### Crystals of space group P3m1 that contain phosphorus: minimum direct gap and lattice parameter a

The values in the table are computed ones: the minimum direct gap and lattice parameter a of 7 crystals of space group P3m1 that contain phosphorus, from r2SCAN+rVV10 runs in VASP.

```
crystal  minimum direct gap (eV)  a (Å)
Al3AsP2                     2.86   3.91
GaAlP2                      2.07   3.84
Ga3AsP2                     1.72   3.89
AlIn3P4                     1.56   4.07
GaInP2                      1.04   3.99
PTeI                        0.99   3.93
In3AsP2                     0.65   4.21
```

The minimum direct gap spans the range from 0.65 eV for In3AsP2 to 2.86 eV for Al3AsP2. Most crystals with a larger minimum direct gap show a smaller lattice parameter a, but this holds as a tendency rather than a rule. Compare AlIn3P4 with PTeI. Although AlIn3P4 has a larger minimum direct gap (1.56 eV versus 0.99 eV), its lattice parameter a is larger (4.07 Å versus 3.93 Å). Moving one element down its group gives the series Al3AsP2 2.86 eV, Ga3AsP2 1.72 eV, In3AsP2 0.65 eV, and the minimum direct gap decreases at every step. The mean minimum direct gap is 2.16 eV among the 3 crystals that contain aluminium and 1.10 eV among the rest.